Density and mean nearest-neighbour distance for a set of crystals of space group R3

We calculated the density and mean nearest-neighbour distance of 17 crystals of space group R3. The method was PET-MAD-S 1.6, and the program was UPET. Note one point about the mean atomic mass. It is taken from the formula, not calculated. Some of these crystals exist only on paper. Calculations like these do not show which ones can be made.

```
crystal,mean atomic mass (u),density (g/cm³),mean nearest-neighbour distance (Å)
K6NbVSe8,63,3.289,2.70
Li2WGeS6,46,4.018,2.34
Li7TaO6,23,4.220,1.92
Zn3SeS2,57,4.551,2.35
LuAlGa2S6,53,4.596,2.41
Si3Ge3N8,30,4.743,1.76
ZnCd5Se6,92,5.500,2.57
LaYScAlO6,40,5.590,2.01
Li2VBiO6,37,5.614,1.91
Ge7Te6Se,97,5.857,2.75
NaLiTaNbO6,40,5.858,1.96
Co3PdSi3Ge,55,7.766,2.33
Pd4Sb4TeSe3,106,7.883,2.66
Al3Pd4Ge,72,8.243,2.57
Pd4SiSn3,101,9.408,2.57
Pd4Bi4Te3Se,144,9.597,2.75
Al4NiPt3,94,11.155,2.52
```

The table shows a trend. When the mean atomic mass is higher, the mean nearest-neighbour distance is mostly larger too. Compare Pd4SiSn3 and K6NbVSe8: mean atomic mass 101 u and 63 u, mean nearest-neighbour distance 2.57 Å and 2.70 Å. Here the crystal with the higher mean atomic mass has the smaller mean nearest-neighbour distance, against the trend.